### Crystals that contain zirconium: Young's modulus, elastic constant C33 and density of states near the Fermi level

Listed below are 17 crystals that contain zirconium together with their Young's modulus, elastic constant C33 and density of states near the Fermi level, as calculated in the unnamed code at the PBE level.

| crystal | Young's modulus (GPa) | C33 (GPa) | DOS within 0.2 eV of the Fermi level (states/eV per atom) |
|---|---|---|---|
| ZrCoP2 (P4/nmm) | 217 | 265.89 | 0.641 |
| ZrTiInN (P-6m2) | 204 | 229.08 | 0.515 |
| ZrNiRuSi2 (I-4m2) | 240 | 320.67 | 0.490 |
| ZrTaN2 (P-3m1) | 439 | 604.16 | 0.435 |
| NaZrS2 (R3m) | 78 | 106.76 | 0.415 |
| ZrTaN2 (P-6m2) | 412 | 562.25 | 0.375 |
| ZrHfNbN3 (P3m1) | 387 | 425.67 | 0.367 |
| ZrHfCrN3 (I4mm) | 346 | 438.45 | 0.338 |
| Zr3Hf2N5 (R-3m) | 382 | 416.24 | 0.326 |
| Zr3Ta2C5 (R-3m) | 461 | 490.73 | 0.290 |
| ZrAl3 (I4/mmm) | 199 | 203.49 | 0.272 |
| CaMgZr2P4 (P4/mmm) | 140 | 224.44 | 0.263 |
| ZrSnTe (P4/nmm) | 132 | 163.91 | 0.255 |
| Zr2CN (P4/mmm) | 419 | 505.89 | 0.254 |
| ZrTa2N3 (P-62m) | 411 | 621.55 | 0.248 |
| ZrTiC2 (P4/mmm) | 400 | 478.91 | 0.155 |
| ZrHfC2 (P4/mmm) | 411 | 479.96 | 0.141 |

There is a tendency, rather than a strict rule, for a higher elastic constant C33 to accompany a higher Young's modulus. Compare ZrTa2N3 with Zr3Ta2C5. The elastic constant C33 is 621.55 GPa for ZrTa2N3 and 490.73 GPa for Zr3Ta2C5, so ZrTa2N3 has the higher elastic constant C33, but its Young's modulus is lower: 411 GPa against 461 GPa.